This table collects calculated distance to the site's neighbours, change in volume per atom and density of states near the Fermi level for 10 point defects in crystals that contain cobalt, obtained with r2SCAN in VASP 6.6.1.

```
crystal     crystal structure                                         defect  mean distance to neighbours (Å)  change in volume (%)  DOS within 0.4 eV of the Fermi level (states/eV per atom)
CoNi2Si6               I4/mmm                     Ga-doped, cell of 36 atoms                           2.3721                  0.47                                                      0.156
CoPtO2                   R-3m                     As-doped, cell of 28 atoms                           1.8885                  2.59                                                      0.451
Ba2CoWO6                Fm-3m                     Sb-doped, cell of 40 atoms                           2.1661                  4.49                                                      0.229
TiCo2             cubic Laves                                       12.5% Zr                           2.8157                  1.60                                                      1.306
Nb4CoP                 P4/mcc                      B-doped, cell of 24 atoms                           2.5317                 -1.57                                                      0.824
Co2Cu                    P2/m                                         25% Pd                           2.5513                  3.24                                                      0.822
TiNbCo6                P4/mmm                     Ta-doped, cell of 32 atoms                           2.5394                  0.02                                                      1.019
CoNi2PtSi4                 Pm                                       12.5% Ga                           2.5212                  1.25                                                      0.280
TaCo2             cubic Laves                     Mo-doped, cell of 24 atoms                           2.4588                  2.14                                                      1.049
CoNiSi4                P4/mmm  25% As, −1% biaxial strain in the (001) plane                           2.3728                  5.04                                                      0.275
```

A larger distance to the site's neighbours mostly goes with a higher density of states near the Fermi level in this table. Co2Cu with 25% Pd and Mo-doped TaCo2 are one exception to this tendency: Co2Cu with 25% Pd has the larger distance to the site's neighbours (2.5513 Å against 2.4588 Å), yet its density of states near the Fermi level is lower (0.822 states/eV per atom against 1.049 states/eV per atom). The distance to the site's neighbours ranges from 1.8885 Å for As-doped CoPtO2 to 2.8157 Å for TiCo2 with 12.5% Zr.